### Maximum atomic spin moment and maximum gap near the Fermi level of point defects in crystals that contain scandium

The table below lists the maximum atomic spin moment and maximum gap near the Fermi level of 10 point defects in crystals that contain scandium, all calculated with r2SCAN in VASP. The structures were not relaxed with the same method. That step had been done with PBEsol beforehand.

| crystal | crystal structure | defect | max. spin moment of an atom (μB) | max. gap near the Fermi level (eV) |
|---|---|---|---|---|
| ScAlO3 | R32 | 25% Mg | 0.1 | 4.937 |
| YScTa2O8 | P2 | Sc-on-Ta antisite (site 2 of 2), cell of 24 atoms | 0.5 | 4.231 |
| ScBO3 | R-3c | 25% Sn | 0.4 | 2.568 |
| Sc2O3 | P-3m1 | 5.56% N | 0.5 | 2.503 |
| ScAlIn2O6 | R3 | In vacancy (site 1 of 2), cell of 39 atoms | 0.5 | 2.470 |
| Sc3InO6 | R3 | Pb-doped, cell of 40 atoms | 0.2 | 2.193 |
| Sc2ZnSnO6 | R3 | 16.7% N | 0.6 | 1.690 |
| YScInN3 | Imm2 | In vacancy, cell of 29 atoms | 0.3 | 1.462 |
| Sc3GaN4 | P-43m | Sc vacancy, cell of 31 atoms | 0.5 | 1.197 |
| Sc2GaIn2N5 | R3m | N interstitial, cell of 31 atoms | 0.2 | 0.957 |

Of the crystals in the table, ScAlO3 with 25% Mg has the largest maximum gap near the Fermi level (4.937 eV) and the N interstitial in Sc2GaIn2N5 the smallest maximum gap near the Fermi level (0.957 eV). Knowing the maximum gap near the Fermi level of a crystal here tells you little about its maximum atomic spin moment.